The table below listed the electron affinity, ionisation energy and band gap of 12 films with (001) faces that contain sulfur, all calculated with HSE06@PBE in GPAW 26.7.0. All crystal structures had been relaxed beforehand with r2SCAN.

```
crystal         crystal structure    film  electron affinity (eV)  ionisation energy (eV)  band gap (eV)
PbS(001)                rock salt  11.8 Å                   2.929                    4.85          1.921
Pb4TeSe2S(001)               C2/m  21.3 Å                   4.306                    5.34          1.035
RuS2(001)                    Pnnm  19.8 Å                   4.494                    5.45          0.957
CsGaS2(001)                  C2/c   5.5 Å                   1.678                    5.58          3.897
Na4ZnCdS4(001)               I222   5.4 Å                   2.382                    5.58          3.193
MgS(001)                rock salt  12.9 Å                   2.347                    6.16          3.815
BaMoS4(001)                I4_1/a  12.2 Å                   4.129                    6.36          2.232
SnS2(001)                   Fd-3m  10.4 Å                   4.784                    6.61          1.824
Na3SbS4(001)                I-43m  14.2 Å                   3.786                    6.93          3.140
AlGaS3(001)                  C2/m  13.5 Å                   4.560                    7.21          2.649
ZnS(001)                 P4_2/mnm   3.8 Å                   2.930                    7.30          4.373
Li2SO4(001)                P2_1/c   7.9 Å                   0.847                    8.29          7.446
```

As a rule, though not without exceptions, the crystals with the larger band gap were those with the smaller electron affinity. One exception was SnS2(001). Its band gap of 1.824 eV was larger than the 0.957 eV of RuS2(001), but its electron affinity of 4.784 eV was larger than the 4.494 eV of RuS2(001). In this set, the electron affinity ranged from 0.847 eV for Li2SO4(001) to 4.784 eV for SnS2(001).